# Density and volume per atom of crystals of two elements

This table holds density and volume per atom for 17 crystals of two elements. The values come from PET-MAD-S 1.6 calculations run in UPET 0.3.1. Mean atomic masses are listed for reference. They follow from the formula alone.

| crystal | structure | density (g/cm³) | volume per atom (Å³) | mean atomic mass (u) |
|---|---|---|---|---|
| Si11Sn | C222 | 3.61 | 16.4 | 35.64 |
| Sc2O3 | P-3m1 | 4.16 | 11.0 | 27.58 |
| SiSn | P-3m1 | 4.52 | 27.0 | 73.40 |
| Ti2O3 | R-3c | 4.62 | 10.3 | 28.75 |
| CdS | R3m | 4.73 | 25.4 | 72.23 |
| SnS | Pnma | 4.94 | 25.3 | 75.38 |
| Fe2S3 | R-3c | 5.11 | 13.5 | 41.57 |
| ZrZn3 | I4/mmm | 7.29 | 16.4 | 71.84 |
| SiPb3 | R3m | 7.55 | 35.7 | 162.42 |
| TiNb3 | P4/mmm | 7.56 | 17.9 | 81.65 |
| HfSe2 | P2_1/c | 7.89 | 23.6 | 112.14 |
| MoAs | I4_1md | 8.74 | 16.2 | 85.44 |
| In2Au | antifluorite | 9.97 | 23.7 | 142.20 |
| WAs2 | Cmc2_1 | 10.74 | 17.2 | 111.23 |
| HfCd | P4/nmm | 11.40 | 21.2 | 145.45 |
| WAs | I4_1md | 13.25 | 16.2 | 129.38 |
| WMo | CsCl type | 14.60 | 15.9 | 139.90 |

There is a tendency for the mean atomic mass to be higher in crystals whose density is higher. WAs2 and SiPb3 go against this. The density is 10.74 g/cm³ for WAs2 and 7.55 g/cm³ for SiPb3, while the mean atomic mass is 111.23 u for WAs2 and 162.42 u for SiPb3, so WAs2 has the lower mean atomic mass despite its higher density. For SiPb3 the volume per atom is 35.7 Å³, and for WAs2 it is 17.2 Å³. This is why SiPb3 ends up less dense, even with the heavier atoms. A mean density of 12.86 g/cm³ holds for the 3 crystals that contain tungsten, compared with 6.58 g/cm³ for the others. No crystal here exceeds the density of WMo, which is 14.60 g/cm³, and none falls below that of Si11Sn, which is 3.61 g/cm³. The density hardly differs between SiPb3 and TiNb3, at 7.55 g/cm³ and 7.56 g/cm³, while the mean atomic mass is 162.42 u for SiPb3 and 81.65 u for TiNb3.